Exercise: comparing formation energy and minimum direct gap across crystals of space group Cm

The values in the table are not measured but calculated: formation energy and minimum direct gap for 18 crystals of space group Cm, obtained with r2SCAN in GPAW.

```
crystal,formation energy (eV/atom),minimum direct gap (eV)
Si11Sn,0.151,0.275
SiSn,0.126,0.176
GeAs2Te2S2,-0.007,0.351
In2AsP,-0.387,0.524
GaAgHg2Se3S,-0.417,0.238
Al5SbAs5P,-0.425,1.001
Zn3Hg5Se4S4,-0.470,0.155
Zn2BeHg3S6,-0.585,0.961
Cd5Te3Se2,-0.631,0.954
Cd6TeSe5,-0.716,0.823
Cd5SeS4,-0.804,1.337
ZnCd3Se2S2,-0.807,1.408
CdZnS2,-0.907,1.973
Mg4TeSeS2,-1.432,2.612
ZnSiO3,-2.141,1.423
HfSi2Ge4SnO16,-2.228,2.868
Sr4IBr7,-2.471,4.672
Hf2Si2SO7,-2.982,4.225
```

Here the formation energy and the minimum direct gap tend to move in opposite directions. Check GeAs2Te2S2 and Zn3Hg5Se4S4 for yourself. GeAs2Te2S2 has the higher formation energy (-0.007 eV/atom, against -0.470 eV/atom for Zn3Hg5Se4S4), yet its minimum direct gap (0.351 eV) is larger than that of Zn3Hg5Se4S4 (0.155 eV).